For this exercise, 8 crystals of space group Pm-3m that contain phosphorus were calculated with PET-OMAD-S in UPET, and the table gives their Poisson's ratio, Young's modulus, longitudinal speed of sound and lattice parameter a.

```
crystal,Poisson's ratio,Young's modulus (GPa),longitudinal speed of sound (km/s),a (Å)
La4AsP3,0.37,48.44,3.93,6.038
La4P3N,0.35,78.54,4.77,5.851
La3ScP4,0.33,65.00,4.45,5.859
Sn4AsP3,0.28,102.25,4.58,5.564
Lu3InP,0.28,94.77,3.73,5.059
LaSc3P4,0.26,103.24,5.63,5.485
Sc4AsP3,0.23,138.42,6.40,5.291
Y4AsP3,0.22,126.39,5.46,5.642
```

Of the crystals in the table, La4AsP3 has the largest lattice parameter a, 6.038 Å, and Lu3InP the smallest, 5.059 Å. If we order the crystals by lattice parameter a, the Young's modulus mostly falls along the list. Check Y4AsP3 and Lu3InP for yourself. Y4AsP3 has the larger lattice parameter a (5.642 Å, against 5.059 Å for Lu3InP), yet its Young's modulus (126.39 GPa) is higher than that of Lu3InP (94.77 GPa).